What follows is a table of transverse speed of sound, longitudinal speed of sound and formation energy for 7 crystals that contain oxygen, computed with MACE-MPA-0 in MACE 0.3.16.

```json
[
  {"crystal": "Li4SiO4", "structure": "Cmcm", "transverse speed of sound (km/s)": 4.80, "longitudinal speed of sound (km/s)": 8.29, "formation energy (eV/atom)": -2.472},
  {"crystal": "NaLiAl2O4", "structure": "C222_1", "transverse speed of sound (km/s)": 4.26, "longitudinal speed of sound (km/s)": 7.51, "formation energy (eV/atom)": -2.777},
  {"crystal": "AlP3O9", "structure": "Cc", "transverse speed of sound (km/s)": 4.65, "longitudinal speed of sound (km/s)": 7.34, "formation energy (eV/atom)": -2.522},
  {"crystal": "AlGa2InO6", "structure": "R3", "transverse speed of sound (km/s)": 3.72, "longitudinal speed of sound (km/s)": 6.98, "formation energy (eV/atom)": -2.179},
  {"crystal": "HfSiGe2Sn4O16", "structure": "Fmmm", "transverse speed of sound (km/s)": 3.84, "longitudinal speed of sound (km/s)": 6.94, "formation energy (eV/atom)": -2.082},
  {"crystal": "Ca4SeS3O12", "structure": "Pm", "transverse speed of sound (km/s)": 3.00, "longitudinal speed of sound (km/s)": 5.70, "formation energy (eV/atom)": -2.219},
  {"crystal": "TiSnPb2O6", "structure": "P4mm", "transverse speed of sound (km/s)": 2.03, "longitudinal speed of sound (km/s)": 3.94, "formation energy (eV/atom)": -1.997}
]
```

The longitudinal speed of sound and the formation energy mostly move in opposite directions here, with a higher longitudinal speed of sound usually meaning a lower formation energy. An example that does not fit is Li4SiO4, whose longitudinal speed of sound of 8.29 km/s is higher than the 7.51 km/s of NaLiAl2O4, while its formation energy, at −2.472 eV/atom, is higher than the −2.777 eV/atom of NaLiAl2O4. Averaged over the 3 crystals that contain aluminium, the formation energy is −2.493 eV/atom. For the remaining crystals the mean is −2.192 eV/atom. Of the crystals in the table, TiSnPb2O6 has the highest formation energy (−1.997 eV/atom) and NaLiAl2O4 the lowest formation energy (−2.777 eV/atom).